Calculated effective hole mass and minimum direct gap of crystals of space group C2

Below are 8 crystals of space group C2. Their effective hole mass and minimum direct gap come from PBE calculations run in VASP. These values rest on structures relaxed earlier with PBEsol. The mean atomic mass is read off the formula, so it does not depend on the calculations.

| crystal | hole mass (mₑ) | mean atomic mass (u) | minimum direct gap (eV) |
|---|---|---|---|
| Si3CO8 | 2.232 | 19 | 5.9 |
| Si6GeSnO16 | 3.362 | 26 | 4.0 |
| Si2GeSnO8 | 3.402 | 31 | 3.4 |
| SiSn3O8 | 2.323 | 43 | 2.1 |
| Cs2Ag2SiGeO6 | 1.162 | 57 | 1.7 |
| LaYTa2O8 | 2.132 | 60 | 4.1 |
| LiAgP2Se6 | 0.438 | 65 | 0.9 |
| Zn6Te5Se | 0.198 | 92 | 1.2 |

In most cases a crystal whose mean atomic mass is higher than another's has an effective hole mass that is smaller. Si2GeSnO8 and Si3CO8 go the other way. Although the mean atomic mass of Si2GeSnO8 is higher (31 u versus 19 u), its effective hole mass of 3.402 mₑ is larger than the 2.232 mₑ found for Si3CO8. Of the crystals in the table, Si2GeSnO8 has the largest effective hole mass, 3.402 mₑ, and Zn6Te5Se the smallest, 0.198 mₑ. Split by whether they contain tin, the crystals give mean effective hole masses of 3.029 mₑ (the 3 that do) and 1.232 mₑ (the rest).